**Formation energy, net spin moment per atom and volume per atom across crystals of three elements**

The table below lists formation energy, net spin moment per atom and volume per atom for 7 crystals of three elements. These are calculated values, obtained with PBE using VASP 6.6.1. The mean atomic mass column comes from the chemical formula alone, not from the calculations.

```json
[
  {"crystal": "K3ErI6 (Fm-3m)", "mean atomic mass (u)": 104.60, "formation energy (eV/atom)": -1.44, "net moment per atom (μB)": 0.30, "volume per atom (Å³)": 51.5},
  {"crystal": "LuGaFe2 (Pnma)", "mean atomic mass (u)": 89.10, "formation energy (eV/atom)": -0.14, "net moment per atom (μB)": 1.02, "volume per atom (Å³)": 16.4},
  {"crystal": "Nb2VGe2 (P4/mbm)", "mean atomic mass (u)": 76.40, "formation energy (eV/atom)": -0.36, "net moment per atom (μB)": 0.07, "volume per atom (Å³)": 16.2},
  {"crystal": "Mn3Ru2Ge3 (Cmcm)", "mean atomic mass (u)": 73.11, "formation energy (eV/atom)": 0.00, "net moment per atom (μB)": 0.00, "volume per atom (Å³)": 15.6},
  {"crystal": "NbCo2P (I4_1/amd)", "mean atomic mass (u)": 60.44, "formation energy (eV/atom)": -0.58, "net moment per atom (μB)": 0.00, "volume per atom (Å³)": 12.5},
  {"crystal": "MnFe2Co (P4/mmm)", "mean atomic mass (u)": 56.39, "formation energy (eV/atom)": 0.04, "net moment per atom (μB)": 1.93, "volume per atom (Å³)": 11.3},
  {"crystal": "Zr2Co21C6 (Fm-3m)", "mean atomic mass (u)": 51.45, "formation energy (eV/atom)": -0.02, "net moment per atom (μB)": 0.62, "volume per atom (Å³)": 9.8}
]
```

Sorted by volume per atom, the crystals fall in exactly the order they take when sorted by mean atomic mass. The mean volume per atom is 11.2 Å³ for the 3 crystals that contain cobalt and 24.9 Å³ for all the others. Looking at the volume per atom, the range runs from 9.8 Å³ for Zr2Co21C6 up to 51.5 Å³ for K3ErI6.